For 12 crystals of two elements, the volume per atom and Fermi velocity were calculated with vdW-DF-C09 using SIESTA 5.4.2. The results are collected in the following table.

\begin{tabular}{lrrr}
\hline
crystal & structure & volume per atom (Å³) & mean Fermi velocity (×10⁵ m/s) \\
\hline
Cu2Rh & CdI2 type & 12.33 & 3.7 \\
Al2Rh & P4/mmm & 16.96 & 7.2 \\
SiGe & NiAs type & 18.32 & 11.8 \\
CuO & wurtzite & 11.10 & 2.5 \\
InTe & rock salt & 30.15 & 9.8 \\
ScIr3 & Cu3Au type & 14.81 & 4.2 \\
GaSe & zinc blende & 29.23 & 4.4 \\
NiCu & Cmmm & 10.87 & 3.3 \\
PtSi2 & fluorite & 16.39 & 6.8 \\
WC & R3m & 10.41 & 4.5 \\
NiPt & WC type & 13.14 & 2.4 \\
WP & WC type & 14.47 & 6.9 \\
\hline
\end{tabular}

Of the crystals in the table, InTe has the largest volume per atom at 30.15 Å³, and WC the smallest at 10.41 Å³. There is a general tendency for the Fermi velocity to be higher in crystals with a larger volume per atom. One departure from the trend concerns NiPt and WC. With a volume per atom of 13.14 Å³, NiPt lies above WC at 10.41 Å³, but its Fermi velocity, 2.4 ×10⁵ m/s, is lower than that of WC, 4.5 ×10⁵ m/s. For the 3 crystals that contain copper, the volume per atom averages 11.43 Å³. The corresponding figure for the other crystals is 18.21 Å³.